Crystals of four elements: Grüneisen parameter and volume per atom

Calculations with PET-OMAD-S in UPET supply the Grüneisen parameter and volume per atom of 12 crystals of four elements, and these values make up the table below.

```
crystal      structure  Grüneisen parameter at 300 K  volume per atom (Å³)
Na4Mg3ZnAs4      I-42m                         1.392                  22.1
LaYNb2O8            C2                         1.803                  13.0
CsRb3Pd2C4          Cm                         1.356                  26.4
BaMg2BiAs         C2/m                         1.394                  29.8
Li4Zn4AsP3       P-43m                         1.308                  15.6
Li2GaInTe4         I-4                         0.785                  30.9
K4Li4Se3S         I4mm                         1.280                  23.1
AlGaAg2Te4         I-4                         0.734                  30.0
Li4Zn4PN3        P-43m                         1.849                  10.9
K4CdAsP            R3m                         1.391                  36.2
BaW2PbO8           I-4                         1.436                  15.7
Al3NiRhRu         P4mm                         1.810                  12.7
```

The Grüneisen parameter and the volume per atom tend to move in opposite directions: where the Grüneisen parameter is larger, the volume per atom is mostly smaller. The tendency does not hold in every case. Compare BaMg2BiAs and Li4Zn4AsP3: the former has the larger Grüneisen parameter (1.394 against 1.308), but its volume per atom is larger (29.8 Å³ against 15.6 Å³). Consider, too, K4CdAsP and K4Li4Se3S. Here K4CdAsP has the larger Grüneisen parameter, 1.391 against 1.280, while its volume per atom of 36.2 Å³ is larger than that of K4Li4Se3S (23.1 Å³). With Grüneisen parameters of 1.392 and 1.391, Na4Mg3ZnAs4 and K4CdAsP are almost alike in this respect, yet the volume per atom is 22.1 Å³ for the one and 36.2 Å³ for the other.